Calculated values of minimum direct gaps follow for 18 crystals that contain oxygen. Method: LDA. Program: SIESTA. Mean atomic mass is included for reference. It is derived from the formula alone.

```
crystal	structure	mean atomic mass (u)	minimum direct gap (eV)
ZnCu2O4	I4_1/a	36.64	0.59
TaSn2SbO6	I4/m	63.61	1.12
Na3LiO2	R-3m	17.98	1.14
Sr2LiAuO4	P4/mmm	55.39	1.17
LiInO2	P4/nmm	38.44	1.25
MgZn3O4	P3m1	35.56	1.42
MgZn6O7	C2/m	37.76	1.59
TaVO5	P2_1/m	44.56	1.65
BaTiO3	cubic perovskite	46.64	1.86
HfTi3O8	Cmmm	37.51	2.04
BaSrTi2O6	P4mm	41.67	2.07
ScGaO3	I4/mcm	32.54	2.56
SiGeSnO6	P2	35.05	2.91
Ba2YNbO6	Fm-3m	55.25	2.96
Zr2HfTiO8	C222	44.73	2.99
BaSrZr2O6	Amm2	50.34	3.44
Zr2HfO6	Immm	50.77	3.57
BaSO4	Cmcm	38.90	5.73
```

No clear link between the minimum direct gap and the mean atomic mass appears in these results. The minimum direct gap of BaSO4 is the largest in the set (5.73 eV). The minimum direct gap of ZnCu2O4 is the smallest (0.59 eV). The 5 crystals that contain barium have a mean minimum direct gap of 3.21 eV. The others average 1.85 eV. SiGeSnO6 (2.91 eV) and Ba2YNbO6 (2.96 eV) are close in minimum direct gap. Their mean atomic mass values, 35.05 u and 55.25 u, are well apart.